We calculated the lattice thermal conductivity at 300 K, maximum zone-centre phonon frequency without LO shift, mean nearest-neighbour distance and band gap of 14 crystals of three elements with r2SCAN, using the unnamed plane-wave code, and collect the values below.

| crystal | lattice thermal conductivity at 300 K (W/(m K)) | max. phonon at Γ, no LO shift (cm⁻¹) | mean nearest-neighbour distance (Å) | band gap (eV) |
|---|---|---|---|---|
| NbAlO4 (C2/m) | 17 | 935.07 | 1.8586 | 4.042 |
| Si3GeO8 (Cmmm) | 48 | 932.94 | 1.7753 | 4.910 |
| Ga5InN6 (P3m1) | 92 | 736.42 | 1.9569 | 1.187 |
| Mg2SnO4 (Pbam) | 10 | 703.93 | 2.0288 | 3.744 |
| ScIn5N6 (P3m1) | 63 | 638.74 | 2.1445 | 0.581 |
| GaIn2N3 (I-4m2) | 71 | 625.80 | 2.0665 | 0.325 |
| CaIn2O4 (spinel) | 15 | 597.89 | 2.2030 | 2.643 |
| BeCd2Se3 (P3m1) | 2 | 546.66 | 2.4421 | 1.402 |
| Si3Ge4Sn (R3m) | 35 | 404.13 | 2.4222 | 0.173 |
| Ga4In3P7 (R3m) | 36 | 383.22 | 2.3991 | 1.203 |
| Cd3Se2S (P3m1) | 6 | 288.05 | 2.6046 | 1.122 |
| Mg2Cd3Te5 (R3m) | 5 | 271.05 | 2.8184 | 1.599 |
| GaIn2As3 (I-4m2) | 17 | 245.01 | 2.5606 | 0.198 |
| Cd2TeSe (I-42d) | 5 | 178.22 | 2.7089 | 1.035 |

As the mean nearest-neighbour distance grows, the maximum zone-centre phonon frequency without LO shift tends to fall, though not in every case. Compare BeCd2Se3 and Ga4In3P7: the mean nearest-neighbour distance is 2.4421 Å for BeCd2Se3 and 2.3991 Å for Ga4In3P7, while the maximum zone-centre phonon frequency without LO shift is 546.66 cm⁻¹ and 383.22 cm⁻¹. Against the tendency, the maximum zone-centre phonon frequency without LO shift of BeCd2Se3 is higher. No crystal in the table exceeds the maximum zone-centre phonon frequency without LO shift of NbAlO4, and none falls below that of Cd2TeSe.